# Computed layer spacing and mean nearest-neighbour distance for sheets that contain thallium

PBE+D3(BJ) calculations performed in VASP provide the layer spacing and mean nearest-neighbour distance of the 7 sheets that contain thallium collected here.

| crystal | form | layer spacing (Å) | mean nearest-neighbour distance (Å) |
|---|---|---|---|
| GaTlS2 | 4 layers | 7.8871 | 2.48 |
| GaTlSeS | 3 layers | 8.0415 | 2.54 |
| Tl2O | 4 layers | 6.3237 | 2.56 |
| GaTlTeS | 2 layers | 8.2295 | 2.60 |
| GaTlGe2Te2 | 2 layers | 11.8656 | 2.61 |
| GaTlTeSe | 4 layers | 8.2011 | 2.66 |
| Tl2GePbTe2 | 2 layers | 12.2681 | 2.83 |

A larger mean nearest-neighbour distance is, for most entries, accompanied by a larger layer spacing. Compared with GaTlS2, Tl2O combines a larger mean nearest-neighbour distance (2.56 Å versus 2.48 Å) with a smaller layer spacing (6.3237 Å versus 7.8871 Å), contrary to the tendency stated above. For GaTlTeS and GaTlGe2Te2, the mean nearest-neighbour distance is almost the same (2.60 Å versus 2.61 Å), whereas the layer spacing differs clearly (8.2295 Å versus 11.8656 Å).